Molybdenum-doped crystals: calculated change in volume per atom and distance to the site's neighbours

This table gives change in volume per atom and distance to the site's neighbours for 16 molybdenum-doped crystals. The values are not measured. They were calculated with PET-OMat-S, using UPET 0.3.1.

```
crystal      crystal structure                      defect  change in volume (%)  mean distance to neighbours (Å)
TiAu4                     I4/m  Mo-doped, cell of 30 atoms                 0.210                             2.90
TiZn                 CsCl type  Mo-doped, cell of 32 atoms                -0.414                             2.76
Al3Ir                 P6_3/mmc  Mo-doped, cell of 48 atoms                 0.328                             2.75
ScFeGe                   P-62m  Mo-doped, cell of 27 atoms                 1.552                             2.63
ZrFe2              cubic Laves  Mo-doped, cell of 24 atoms                 1.889                             2.53
Ti2O                 CdI2 type  Mo-doped, cell of 27 atoms                 0.535                             2.27
NbC                  rock salt  Mo-doped, cell of 32 atoms                -0.564                             2.24
WN                     WC type  Mo-doped, cell of 36 atoms                -0.131                             2.23
Ti3Ta3Al2C4              P-3m1  Mo-doped, cell of 48 atoms                -0.369                             2.23
ZrHfCrN3                  P3m1  Mo-doped, cell of 36 atoms                 1.040                             2.22
HfWN2                    P-6m2  Mo-doped, cell of 36 atoms                -0.145                             2.19
TaVC2                 I4_1/amd  Mo-doped, cell of 32 atoms                -0.517                             2.18
LiTi2O4                   Imm2  Mo-doped, cell of 35 atoms                 2.011                             2.12
TaAgO3                    R-3c  Mo-doped, cell of 40 atoms                -0.362                             2.00
Y3TaO7                    Cmcm  Mo-doped, cell of 44 atoms                -0.287                             1.98
SrWO4                   I4_1/a  Mo-doped, cell of 24 atoms                -0.251                             1.79
```

Knowing the distance to the site's neighbours of a crystal in this table does not tell us much about its change in volume per atom. Averaged over the 5 crystals that contain oxygen, the distance to the site's neighbours is 2.03 Å. Averaged over the rest, it is 2.44 Å.